In the table, 11 crystals that contain tungsten are given with their volume per atom and Fermi velocity, which were obtained from PBEsol calculations in VASP.

| crystal | volume per atom (Å³) | mean Fermi velocity (×10⁵ m/s) |
|---|---|---|
| VWN2 (Imm2) | 9.3 | 4.1 |
| WB (WC type) | 11.3 | 4.3 |
| W2C (CdI2 type) | 12.4 | 6.9 |
| TiV2W (Heusler) | 14.3 | 3.8 |
| AgW3 (Cu3Au type) | 15.7 | 6.3 |
| TaW2 (CdI2 type) | 16.2 | 7.8 |
| NbW (Fd-3m) | 16.4 | 7.6 |
| TaW (Cmme) | 16.6 | 5.8 |
| NbW (P4/mmm) | 16.8 | 7.4 |
| HfW (P4/mmm) | 18.1 | 4.9 |
| Hf2W (Fmmm) | 19.1 | 3.6 |

When the Fermi velocity and the volume per atom are compared across the table, no consistent relation is found. The volume per atom of Hf2W, 19.1 Å³, is the largest value in the table. At the other end, 9.3 Å³ is obtained for VWN2.